The defect formation energy and maximum shift of a host atom of iridium vacancies

Using the unnamed code and r2SCAN, I worked out the defect formation energy and maximum shift of a host atom of 13 iridium vacancies. The results are gathered in the table.

```
crystal      crystal structure                                                                              defect  defect formation energy (eV)  max. shift of a host atom (Å)
SrCaIr3O8                  R3m                                                        Ir vacancy, cell of 25 atoms                         2.902                           0.40
NbIr2BiS8                    –                                   Ir vacancy (site 2 of 2), sheet, cell of 35 atoms                         4.136                           0.60
ThIr2Si2                P4/nmm                                          Ir vacancy (4-fold site), cell of 29 atoms                         2.686                           0.08
Al4CoCu2Ir                Cmm2                                                        Ir vacancy, cell of 31 atoms                         3.549                           0.08
Pt3IrSi4                    Pm                                                        Ir vacancy, cell of 31 atoms                         2.124                           0.20
Co3IrSi4                    R3                                                        Ir vacancy, cell of 31 atoms                         1.638                           0.17
IrWO4                   I4_1md                                                        Ir vacancy, cell of 23 atoms                        -1.866                           0.20
TiAlIr2                 P4/mmm                                                        Ir vacancy, cell of 31 atoms                         2.068                           0.12
Sr3Ir2O7                  Ccce                                                        Ir vacancy, cell of 47 atoms                         1.925                           0.65
TaCo4Ir                  F-43m                                                        Ir vacancy, cell of 23 atoms                         3.404                           0.04
TiIr2WO8                  Immm                                                        Ir vacancy, cell of 23 atoms                         1.209                           0.26
AlIr                      P3m1  Ir vacancy (site 1 of 4), −3% biaxial strain in the (0001) plane, cell of 31 atoms                         1.266                           0.12
Zr2PtIr3Si4              P-4m2                                          Ir vacancy (5-fold site), cell of 39 atoms                         2.744                           0.24
```

Knowing the defect formation energy of a crystal in this table does not help much in guessing its maximum shift of a host atom. The highest defect formation energy in the table belongs to the Ir vacancy in NbIr2BiS8, at 4.136 eV, and the lowest to the Ir vacancy in IrWO4, at -1.866 eV. On average, the defect formation energy is 1.042 eV for the 4 crystals that contain oxygen and 2.624 eV for the rest. The defects carry no charge, and their energies refer to atoms exchanged with the pure elements.